**Defect formation energy, maximum shift of a host atom and outward shift of the neighbours in bismuth vacancies, computed values**

We ran MACE-MPA-0+D3(BJ) calculations in MACE 0.3.16 for 7 bismuth vacancies. The table shows the resulting defect formation energy, maximum shift of a host atom and outward shift of the neighbours.

```
crystal,crystal structure,defect,defect formation energy (eV),max. shift of a host atom (Å),mean outward shift of neighbours (Å)
Bi2SO2,I4/mmm,"Bi vacancy, cell of 24 atoms",5.0,0.141,0.14
BiSbTe2Se,R3m,"Bi vacancy, +2.4% biaxial strain in the (0001) plane, cell of 34 atoms",1.7,0.143,0.01
BiCl,C2/m,"Bi vacancy (3-fold site), cell of 23 atoms",-0.4,1.885,-0.34
NaLaBiI,P4/mmm,"Bi vacancy, cell of 31 atoms",2.6,0.091,0.09
BiTeI,P3m1,"Bi vacancy, cell of 26 atoms",2.4,0.145,0.00
BiSI,Pnma,"Bi vacancy, cell of 23 atoms",2.8,1.929,-0.87
YPtBi,half-Heusler,"Bi vacancy, cell of 23 atoms",3.4,0.069,0.05
```

- As a rule, a larger outward shift of the neighbours comes with a smaller maximum shift of a host atom. There may be exceptions.
- Take the Bi vacancy in Bi2SO2 and the Bi vacancy in YPtBi. The outward shift of the neighbours of the Bi vacancy in Bi2SO2 is larger (0.14 Å vs. 0.05 Å), but its maximum shift of a host atom is larger (0.141 Å vs. 0.069 Å). This goes against the trend.
- The maximum shift of a host atom is largest for the Bi vacancy in BiSI (1.929 Å) and smallest for the Bi vacancy in YPtBi (0.069 Å).

We treat neutral defects only. The energies assume exchange of atoms with the pure elements.